Below are the maximum atomic spin moment and maximum shift of a host atom of 13 hafnium vacancies in crystals that contain oxygen. They were calculated, not measured. The method was PBEsol, and the program was VASP.

```
crystal,crystal structure,defect,max. spin moment of an atom (μB),max. shift of a host atom (Å)
Hf3GeO8,P-4m2,"Hf vacancy (site 2 of 2), cell of 23 atoms",0.47,1.104
Mg2Hf3O8,P6_3mc,"Hf vacancy, cell of 25 atoms",0.34,0.873
HfTi3O8,P-4m2,"Hf vacancy, cell of 47 atoms",0.63,0.545
HfZn2GeO6,R3,"Hf vacancy, cell of 39 atoms",0.33,0.492
ZrHf2SnO8,Pmmm,"Hf vacancy (site 2 of 2), cell of 23 atoms",0.63,0.464
Hf2NbVO8,Cmm2,"Hf vacancy (site 2 of 2), cell of 23 atoms",0.00,0.427
Ba2SrHf3O9,Cmmm,"Hf vacancy (site 1 of 2), cell of 29 atoms",0.43,0.266
ZrHfSiGeO8,I-4,"Hf vacancy, cell of 47 atoms",0.43,0.263
Hf2SiSnO8,I-4m2,"Hf vacancy (4-fold site), cell of 23 atoms",0.45,0.261
HfTiO4,P2_12_12,"Hf vacancy, cell of 23 atoms",0.54,0.241
Ba2Hf7O16,R-3,"Hf vacancy (6-fold site), cell of 24 atoms",0.44,0.240
BaSr2Hf3O9,P4/mmm,"Hf vacancy (site 1 of 2), cell of 29 atoms",0.47,0.228
HfSnO4,Cmmm,"Hf vacancy, cell of 23 atoms",0.59,0.170
```

Split the table into the 3 crystals that contain tin and the others. The mean maximum atomic spin moment is 0.56 μB in the first group. It is 0.41 μB in the second. Sorting the crystals by maximum atomic spin moment does not put them in any clear order of maximum shift of a host atom.